Calculated mean nearest-neighbour distance and work function, films that contain antimony

This entry records the mean nearest-neighbour distance and work function of 13 films that contain antimony. The values came from PBEsol calculations run in VASP.

| crystal | crystal structure | film | mean nearest-neighbour distance (Å) | work function (eV) |
|---|---|---|---|---|
| SbSe3(100) | P4/mmm | 5.8 Å | 2.46 | 5.42 |
| FeSb(10-10) | NiAs type | 3.4 Å | 2.52 | 4.62 |
| In2Ni3Sb2(001) | C2/m | 5.0 Å | 2.54 | 4.29 |
| Hf3Sb2S3(10-10) | P-62m | 18.8 Å | 2.55 | 4.41 |
| Al2GaSb2As(010) | Imm2 | 6.4 Å | 2.55 | 4.94 |
| Ga2InSb2P(010) | Imm2 | 6.4 Å | 2.57 | 4.57 |
| Ni2Au2SnSb(001) | – | 12 Å, Sb at the surface | 2.65 | 4.71 |
| In2SbAs(010) | Cm | 8.5 Å | 2.75 | 4.36 |
| GaIn2Sb2As(010) | Imm2 | 11.4 Å | 2.75 | 4.21 |
| In2AuSb2(001) | P2/c | 11.4 Å | 2.76 | 4.31 |
| Y2Al3SbAs(001) | – | 14 Å, Sb at the surface | 2.79 | 4.00 |
| Zr3GaSb2(001) | – | 8 Å, Ga at the surface | 2.86 | 3.66 |
| SnSb(100) | I-4m2 | 8.9 Å | 3.00 | 4.35 |

The table showed a tendency for the work function to be smaller in crystals whose mean nearest-neighbour distance was larger. Ni2Au2SnSb(001) and In2Ni3Sb2(001) were one exception. Although Ni2Au2SnSb(001) had the larger mean nearest-neighbour distance (2.65 Å, against 2.54 Å for In2Ni3Sb2(001)), its work function of 4.71 eV was larger than the 4.29 eV of In2Ni3Sb2(001).